**Computed maximum zone-centre phonon frequency without LO shift and effective hole mass in crystals of two elements**

We calculated the maximum zone-centre phonon frequency without LO shift and effective hole mass of 10 crystals of two elements with r2SCAN+rVV10 in the unnamed plane-wave code and give the results in the table.

| crystal | max. phonon at Γ, no LO shift (cm⁻¹) | hole mass (mₑ) |
|---|---|---|
| ScCl3 (R-3) | 358 | 1.528 |
| SiS2 (P2_1/c) | 603 | 1.398 |
| GeS (Pnma) | 338 | 1.023 |
| MoS2 (P6_3/mmc) | 474 | 0.743 |
| WS2 (P6_3/mmc) | 442 | 0.656 |
| WS2 (R3m) | 438 | 0.655 |
| Sc2Se3 (Pnma) | 278 | 0.546 |
| InS (C2/m) | 302 | 0.380 |
| InTe (P6_3/mmc) | 206 | 0.190 |
| PbS (rock salt) | 62 | 0.138 |

On the whole, the maximum zone-centre phonon frequency without LO shift rises with the effective hole mass: where the effective hole mass is larger, the maximum zone-centre phonon frequency without LO shift tends to be higher too. This does not hold for ScCl3 against MoS2. With 1.528 mₑ its effective hole mass is larger than the 0.743 mₑ of MoS2, but its maximum zone-centre phonon frequency without LO shift is lower: 358 cm⁻¹ compared with 474 cm⁻¹. GeS and WS2 (P6_3/mmc) also go against the trend. GeS has the larger effective hole mass (1.023 mₑ against 0.656 mₑ), yet its maximum zone-centre phonon frequency without LO shift is lower (338 cm⁻¹ against 442 cm⁻¹).